Listed are 9 crystals with the half-Heusler structure that contain gold and their minimum direct gap, volume per atom and phonon-limited electron mobility at 300 K. The calculations used r2SCAN and were carried out in VASP 6.6.1. For the mobility, the bands were fitted to HSE06 in VASP, and the electron–phonon couplings come from a GGA in Quantum ESPRESSO.

```
crystal  minimum direct gap (eV)  volume per atom (Å³)  electron mobility at 300 K (cm²/(V s))
ZrInAu                     0.762                 22.57                                   494.2
HfInAu                     1.042                 22.07                                   428.4
ZrGaAu                     0.880                 20.48                                   404.9
HfAlAu                     0.993                 20.23                                   365.6
HfGaAu                     1.168                 19.98                                   331.3
TiInAu                     0.953                 20.78                                   259.9
TiAlAu                     1.015                 18.62                                   235.8
TiGaAu                     1.137                 18.46                                   212.5
ScAuSi                     1.711                 19.49                                   178.9
```

- ZrInAu has the largest volume per atom in the table, 22.57 Å³. The smallest volume per atom belongs to TiGaAu, at 18.46 Å³.
- There is a broad trend in the table. A larger volume per atom tends to go with a higher phonon-limited electron mobility at 300 K, though not in every case.
- Not every crystal fits. TiInAu has the larger volume per atom (20.78 Å³, against 20.23 Å³ for HfAlAu) but the lower phonon-limited electron mobility at 300 K (259.9 cm²/(V s), against 365.6 cm²/(V s)).